### Computed minimum direct gaps across crystals that contain aluminium

Collected here are the minimum direct gaps of 15 crystals that contain aluminium, as obtained from G0W0@PBEsol calculations in VASP. Structural relaxation had already been done with LDA, and the calculations use those structures. The mean atomic mass follows from the chemical formula alone and is not a result of the calculations. These calculations leave open whether each crystal can be made. Several may exist only on paper.

\begin{tabular}{lrr}
\hline
crystal & mean atomic mass (u) & minimum direct gap (eV) \\
\hline
AlGa3SbP3 (Pmm2) & 56.35 & 1.35 \\
AlBAs2 (R3m) & 46.91 & 1.37 \\
YAlIn2N4 (P2/m) & 50.19 & 1.55 \\
Al3SbAsP (Imm2) & 51.43 & 1.88 \\
AlGa2InS6 (R3) & 47.36 & 2.18 \\
Al2GaInP4 (Pm) & 45.30 & 2.18 \\
GaAlP2 (P-4m2) & 39.66 & 2.24 \\
Al2CS (R3m) & 24.51 & 2.61 \\
AlCuO2 (P6\_3/mmc) & 30.63 & 3.09 \\
AlGa2N3 (P3m1) & 34.74 & 3.84 \\
AlBN2 (P-4m2) & 16.45 & 4.56 \\
TaAlO4 (P-4m2) & 45.32 & 4.81 \\
Al5InN6 (P-3m1) & 27.81 & 4.87 \\
ScAlGaInO6 (R3) & 35.25 & 5.16 \\
Al5GaN6 (P31m) & 24.06 & 5.50 \\
\hline
\end{tabular}

Of all the entries, Al5GaN6 reaches the largest minimum direct gap and AlGa3SbP3 the smallest minimum direct gap, at 5.50 eV and 1.35 eV respectively. Where the mean atomic mass is higher, the minimum direct gap is mostly smaller. Against this trend, TaAlO4 has a higher mean atomic mass than Al2CS (45.32 u and 24.51 u), but a minimum direct gap that is larger, 4.81 eV as opposed to 2.61 eV. For Al2GaInP4, the mean atomic mass is 45.30 u and the minimum direct gap is 2.18 eV. For TaAlO4, the mean atomic mass is nearly the same at 45.32 u, while the minimum direct gap is clearly different at 4.81 eV. A mean minimum direct gap of 1.91 eV is found for the 4 crystals that contain phosphorus, compared with 3.59 eV for the others.